# Results for films that contain silicon: work function and surface energy

We calculate the work function and surface energy of 8 films that contain silicon with r2SCAN, using GPAW 26.7.0, and collect the values in the table below.

| crystal | crystal structure | film | work function (eV) | surface energy (J/m²) |
|---|---|---|---|---|
| Hf2SiC(100) | Imm2 | 4.6 Å | 4.0 | 1.8 |
| NbSi2(0001) | P6_422 | 11.0 Å | 4.1 | 2.4 |
| RuMoSi(110) | half-Heusler | 6.1 Å | 4.3 | 2.6 |
| W2MoSi4Ge2(010) | C2/m | 9.1 Å | 4.4 | 2.2 |
| TaSi2C3(11-20) | P3m1 | 5.6 Å | 4.4 | 0.5 |
| Mo2SiC(100) | Pmn2_1 | 8.9 Å | 4.4 | 2.7 |
| TiCoSiGe(100) | Pmn2_1 | 7.6 Å | 4.5 | 1.5 |
| CoSi(001) | P2_13 | 11.0 Å | 4.6 | 2.1 |

The work function ranges from 4.0 eV for Hf2SiC(100) to 4.6 eV for CoSi(001). In this table, the surface energy and the work function show no clear relation.